## Computed density and volume per atom of crystals of space group P2/c

We calculated the density and volume per atom of 11 crystals of space group P2/c with PBE, using GPAW 26.7.0, and collected the results in the table below. Values of the mean atomic mass were taken from the formula of each crystal rather than from the calculations.

| crystal | density (g/cm³) | volume per atom (Å³) | mean atomic mass (u) |
|---|---|---|---|
| Na3SbO4 | 4.16 | 12.706 | 31.84 |
| TiVSi4 | 4.32 | 13.523 | 35.19 |
| Na3BiO4 | 5.21 | 13.613 | 42.74 |
| Pb4SeS3 | 7.52 | 27.718 | 125.49 |
| YNbO4 | 5.50 | 12.372 | 40.97 |
| NiWO4 | 7.81 | 10.859 | 51.09 |
| LiAuTe4 | 6.62 | 29.872 | 119.05 |
| ScTaO4 | 6.73 | 11.925 | 48.32 |
| ZrTiO4 | 4.30 | 13.076 | 33.85 |
| YSbO4 | 5.86 | 12.974 | 45.78 |
| GeSnO4 | 6.51 | 10.848 | 42.56 |

The density ranged from 4.16 g/cm³ for Na3SbO4 to 7.81 g/cm³ for NiWO4. Across the table, the mean atomic mass and the density mostly increased together. One deviation concerned Na3BiO4 and YNbO4. Although Na3BiO4 had the higher mean atomic mass, with 42.74 u against 40.97 u, its density (5.21 g/cm³) was lower than that of YNbO4 (5.50 g/cm³). Despite heavier atoms, Na3BiO4 was less dense than YNbO4. This was explained by the larger volume per atom of Na3BiO4, 13.613 Å³ compared with 12.372 Å³, as density is mean atomic mass over volume per atom.